Calculations with PBEsol in VASP yield the work function, mean nearest-neighbour distance and density of states near the Fermi level for 12 films with (100) faces. These values make up the table.

| crystal | crystal structure | film | work function (eV) | mean nearest-neighbour distance (Å) | DOS within 0.2 eV of the Fermi level (states/eV per atom) |
|---|---|---|---|---|---|
| CrO2(100) | – | 9 Å, O at the surface | 6.009 | 1.824 | 0.4 |
| OsB2(100) | Pmmn | 8.6 Å | 5.178 | 1.890 | 0.2 |
| NiAs2(100) | Pnnm | 7.0 Å | 4.860 | 2.276 | 0.5 |
| Cu3Si(100) | – | 7 Å, Cu at the surface | 4.683 | 2.424 | 0.3 |
| PtGe2(100) | Pnnm | 14.4 Å | 4.849 | 2.470 | 0.5 |
| Zn3Cu3Si2(100) | – | 7 Å, Zn at the surface | 4.601 | 2.490 | 0.3 |
| LaOs2Si2(100) | I4/mmm | 8.4 Å | 4.301 | 2.522 | 0.8 |
| NbAl2WSi2(100) | – | 8 Å, Al at the surface | 3.239 | 2.608 | 0.5 |
| ScTaAl2(100) | Pmn2_1 | 3.8 Å | 3.880 | 2.655 | 1.1 |
| Al4Ag3(100) | C2/m | 17.2 Å | 4.205 | 2.702 | 0.4 |
| ZrHfAl6(100) | I4mm | 6.0 Å | 4.374 | 2.815 | 0.7 |
| In3Bi2Sb(100) | – | 8 Å, Bi at the surface | 4.375 | 3.067 | 0.5 |

The mean nearest-neighbour distance is largest for In3Bi2Sb(100) (3.067 Å). It is smallest for CrO2(100) (1.824 Å). The mean nearest-neighbour distance mostly falls as the work function rises. In3Bi2Sb(100) and NbAl2WSi2(100) form an exception. The work function of In3Bi2Sb(100) (4.375 eV) is larger than that of NbAl2WSi2(100) (3.239 eV). Even so, the mean nearest-neighbour distance of In3Bi2Sb(100) (3.067 Å) is larger than that of NbAl2WSi2(100) (2.608 Å). The tendency also fails for ZrHfAl6(100) and ScTaAl2(100). The work function is larger for ZrHfAl6(100) (4.374 eV) than for ScTaAl2(100) (3.880 eV). The mean nearest-neighbour distance, by contrast, is larger for ZrHfAl6(100) (2.815 Å) than for ScTaAl2(100) (2.655 Å). The work function hardly separates LaOs2Si2(100) (4.301 eV) from In3Bi2Sb(100) (4.375 eV). The mean nearest-neighbour distance does, with 2.522 Å against 3.067 Å.